Below are calculated values of effective electron mass, effective hole mass and band gap for 16 crystals that contain sulfur. The calculations used PBE in GPAW 26.7.0. All calculations start from structures that had been relaxed with PBEsol. The mean atomic mass is not a calculated result. It follows from the formula.

| crystal | structure | electron mass (mₑ) | mean atomic mass (u) | hole mass (mₑ) | band gap (eV) |
|---|---|---|---|---|---|
| Zn6Cd2TeSeS6 | Pm | 0.144 | 64 | 0.3 | 0.66 |
| Mg2ZnHgS4 | Cm | 0.184 | 55 | 0.6 | 1.59 |
| ZnBeS2 | P-4m2 | 0.379 | 35 | 0.4 | 3.20 |
| Mg3ZnCd2Se3S3 | P31m | 0.155 | 58 | 0.4 | 1.64 |
| Al2GaInS6 | R3 | 0.157 | 43 | 0.6 | 1.69 |
| MgMnCd2S4 | Pm | 0.163 | 54 | 0.5 | 0.98 |
| Nb2B2SO7 | Cm | 1.836 | 29 | 1.3 | 1.11 |
| HgPb3SeS3 | Pm | 0.394 | 125 | 0.3 | 0.30 |
| KPH2SO3 | Cm | 0.459 | 19 | 7.2 | 4.76 |
| MnCdSeS | Cm | 0.073 | 70 | 0.2 | 0.31 |
| Ge2Se3S | C2 | 0.552 | 69 | 0.4 | 1.52 |
| ZnCd3HgS5 | Cm | 0.108 | 76 | 0.3 | 0.85 |
| InCd2AgS4 | Pmn2_1 | 0.110 | 72 | 0.3 | 0.80 |
| Mg5HgTeSe4S | Cm | 0.174 | 66 | 0.4 | 1.46 |
| Ag6AsPS8 | Pm | 0.177 | 63 | 0.9 | 0.58 |
| Cd3TeSeS | Cc | 0.073 | 96 | 0.2 | 0.56 |

The effective hole mass and the effective electron mass tend to rise together. Some crystals do not follow this. Compare Al2GaInS6 with HgPb3SeS3. The effective hole mass of Al2GaInS6 is larger, at 0.6 mₑ versus 0.3 mₑ. Its effective electron mass, at 0.157 mₑ versus 0.394 mₑ, is smaller all the same.